**A computational survey of maximum atomic spin moment and maximum gap near the Fermi level in point defects in crystals that contain oxygen**

The following table summarizes calculated maximum atomic spin moment and maximum gap near the Fermi level for 8 point defects in crystals that contain oxygen. The calculations employed PBEsol as implemented in GPAW 26.7.0.

```
crystal	crystal structure	defect	max. spin moment of an atom (μB)	max. gap near the Fermi level (eV)
TiMnO3	R3c	Cr-doped, cell of 40 atoms	4.05	0.530
MgZnCd2O4	Pm	Cd vacancy (site 1 of 2), cell of 31 atoms	0.16	0.743
MgZn5O6	P3m1	5.56% N	0.22	0.928
SnO2	–	4.17% P, sheet	0.25	1.645
Hf3TiO8	I-42m	F interstitial, cell of 25 atoms	0.31	1.971
BaTiO3	P4mm	25% Mg	0.11	2.436
YNbO4	P2/c	Y vacancy, cell of 23 atoms	0.32	2.675
La2O3	P-3m1	La vacancy, cell of 29 atoms	0.18	3.913
```

A comparison of the maximum gap near the Fermi level with the maximum atomic spin moment yields no discernible pattern across this set. The maximum atomic spin moment ranges from 0.11 μB for BaTiO3 with 25% Mg to 4.05 μB for Cr-doped TiMnO3.